A table of crystals of space group Pc: Young's modulus, mean nearest-neighbour distance, bulk modulus and lattice parameter b

Using Stillinger-Weber in LAMMPS, we calculated the Young's modulus, mean nearest-neighbour distance, bulk modulus and lattice parameter b of 6 crystals of space group Pc, and the results are collected in the table below.

| crystal | Young's modulus (GPa) | mean nearest-neighbour distance (Å) | bulk modulus (GPa) | b (Å) |
|---|---|---|---|---|
| Zn2CdHgTe2Se2 | 61 | 2.55 | 53.8 | 8.60 |
| Zn2Cd2Hg2Se3S3 | 76 | 2.47 | 65.4 | 8.24 |
| ZnCd3Se4 | 79 | 2.54 | 57.2 | 8.42 |
| Zn3Cd3Te2Se2S2 | 80 | 2.48 | 63.5 | 8.36 |
| ZnCd2HgS4 | 83 | 2.44 | 65.8 | 8.12 |
| Zn2Cd4Se3S3 | 89 | 2.46 | 64.6 | 8.23 |

Zn2Cd4Se3S3 has the highest Young's modulus in the table, 89 GPa, and Zn2CdHgTe2Se2 the lowest Young's modulus, 61 GPa. The mean nearest-neighbour distance and the Young's modulus pull in opposite directions for most of these crystals, a larger mean nearest-neighbour distance generally coming with a lower Young's modulus. The trend is not without exceptions. The mean nearest-neighbour distance of ZnCd3Se4 is larger than that of Zn2Cd2Hg2Se3S3, 2.54 Å compared with 2.47 Å, but the Young's modulus of ZnCd3Se4 is higher: 79 GPa against 76 GPa. Among the 3 crystals that contain mercury, the mean Young's modulus comes to 73 GPa, whereas the other crystals average 83 GPa.